**Calculated mean nearest-neighbour distance, density and formation energy of crystals of two elements**

This page collects calculated mean nearest-neighbour distance, density and formation energy for 10 crystals of two elements. The calculations used PBE+D3 as implemented in CP2K.

| crystal | structure | mean nearest-neighbour distance (Å) | density (g/cm³) | formation energy (eV/atom) |
|---|---|---|---|---|
| CaH2 | fluorite | 2.3042 | 1.86 | -0.475 |
| SiO2 | P3_221 | 1.6243 | 2.64 | -2.778 |
| CaSi6 | Cmcm | 2.4644 | 2.72 | -0.080 |
| MgSe | zinc blende | 2.5824 | 3.23 | -1.208 |
| ZnF2 | fluorite | 2.1918 | 5.29 | -2.168 |
| Sn4P3 | R-3m | 2.7340 | 5.68 | -0.028 |
| Sb2Te3 | R-3m | 3.0754 | 6.34 | -0.135 |
| InSn2 | P2 | 3.0817 | 6.88 | 0.051 |
| Sn2Sb | P2 | 3.1034 | 6.88 | 0.074 |
| GaN | rock salt | 2.1297 | 7.20 | -0.122 |

The mean nearest-neighbour distance and the formation energy tend to rise together: where the mean nearest-neighbour distance is larger, the formation energy is usually higher. MgSe goes against this tendency. Its mean nearest-neighbour distance is larger than that of GaN (2.5824 Å against 2.1297 Å), yet its formation energy is lower (-1.208 eV/atom against -0.122 eV/atom). At the two ends of the mean nearest-neighbour distance range are Sn2Sb, with 3.1034 Å, and SiO2, with 1.6243 Å.